## Calculated formation energy, density and volume per atom for crystals of space group P3m1 that contain nitrogen

For 12 crystals of space group P3m1 that contain nitrogen we calculated the formation energy, density and volume per atom with PET-MAD-S 1.6, using UPET 0.3.1, and the results are collected in the following table.

```
crystal    formation energy (eV/atom)  density (g/cm³)  volume per atom (Å³)
ScAl3N4                       -1.6485            3.319                11.377
Sc5BN6                        -1.5574            3.366                13.141
Sc2AlGaN4                     -1.4781            4.000                12.591
Al5BN6                        -1.4238            3.277                 9.701
Al4GaInN6                     -1.1678            4.572                11.396
ScAlGa4N6                     -1.0046            5.140                11.708
Al2WMoN4                      -0.8273            7.321                11.052
Ga2InN3                       -0.4149            6.433                12.746
Ga5In3N8                      -0.3940            6.471                12.912
Ga4AsN3                       -0.3593            6.001                13.691
In5BN6                         0.0194            6.571                14.087
Ga3Sb2N                        0.1078            5.646                22.877
```

Ga3Sb2N has the highest formation energy here, 0.1078 eV/atom, while ScAl3N4 has the lowest formation energy, -1.6485 eV/atom. The density and the formation energy mostly rise together here. Al2WMoN4 and Ga3Sb2N go against this. Although Al2WMoN4 has the higher density of the two, 7.321 g/cm³ against 5.646 g/cm³, its formation energy is lower, -0.8273 eV/atom against 0.1078 eV/atom. If we split the table, the 4 crystals that contain scandium come to a mean formation energy of -1.4222 eV/atom, compared with -0.5575 eV/atom for the others.

A calculation of this type does not establish that a crystal can be made, and some of the crystals considered here exist only on paper.